# Calculated mean nearest-neighbour distance and band gap of crystals that contain molybdenum

We calculate the mean nearest-neighbour distance and band gap of 7 crystals that contain molybdenum with rev-vdW-DF2, using VASP, and collect the results in the table below.

| crystal | mean nearest-neighbour distance (Å) | band gap (eV) |
|---|---|---|
| MoSe2 (R3m) | 2.54 | 0.8 |
| WMo3Te5S3 (Pm) | 2.54 | 0.7 |
| Mo4Te7Se (Cm) | 2.68 | 0.7 |
| W2Mo2Te7S (Pm) | 2.65 | 0.6 |
| MoS3 (Pnma) | 2.20 | 0.6 |
| W3MoSe6S2 (P3m1) | 2.50 | 0.5 |
| Ta2Mo2Te7Se (P3m1) | 2.73 | 0.0 |

This set of crystals shows no clear link between mean nearest-neighbour distance and band gap. The band gap is largest for MoSe2, at 0.8 eV, and smallest for Ta2Mo2Te7Se, at 0.0 eV.